Here we have 11 crystals of space group P4/mmm. For each one, the maximum atomic spin moment and volume per atom were calculated with PBE in VASP 6.6.1.

| crystal | max. spin moment of an atom (μB) | volume per atom (Å³) |
|---|---|---|
| MnFe2Co3 | 2.4 | 10.93 |
| Ca2NbFeO6 | 2.8 | 12.11 |
| Cr2FeSnC | 1.4 | 12.19 |
| Co15Au4Sb | 1.7 | 12.75 |
| TiMn2Co4Sb | 3.5 | 13.04 |
| InFeCo2 | 2.8 | 13.40 |
| FeCoPd2 | 3.1 | 13.55 |
| Mn2Si5 | 0.5 | 13.59 |
| Ti2AlCo | 0.4 | 14.69 |
| Mg2CrFe | 3.6 | 16.76 |
| La2In6FeSn2 | 2.2 | 25.71 |

Now compare the volume per atom with the maximum atomic spin moment. In this table there is no clear relation between them. La2In6FeSn2 has the largest volume per atom here, 25.71 Å³. MnFe2Co3 has the smallest, 10.93 Å³.